This table holds calculated values of the net spin moments per atom for 10 crystals that contain iron. The calculations were done in SIESTA at the PBE level. The crystal structures used here had been relaxed beforehand with PBEsol. The mean atomic mass is simply worked out from the formula, so it is not a result of the calculations.

```
crystal           mean atomic mass (u)  net moment per atom (μB)
FeCuS2O8 (C2/m)                   26.0                     0.384
V7Fe6 (R-3m)                      53.2                     0.389
Sr3FeIrO6 (R-3c)                  55.2                     0.455
SrHfFe2O6 (R32)                   47.4                     0.604
Li2FeCoO4 (P2/m)                  24.1                     0.605
TiFeO3 (Cmcm)                     30.3                     0.800
FeCoB (Fmmm)                      41.9                     0.975
MnFe2O4 (spinel)                  32.9                     1.000
Fe2NiSi (F-43m)                   49.6                     1.191
Fe2CoO3 (I4/mmm)                  36.4                     1.832
```

The net spin moment per atom ranges from 0.384 μB for FeCuS2O8 up to 1.832 μB for Fe2CoO3. Knowing the net spin moment per atom of a crystal here tells us little about its mean atomic mass.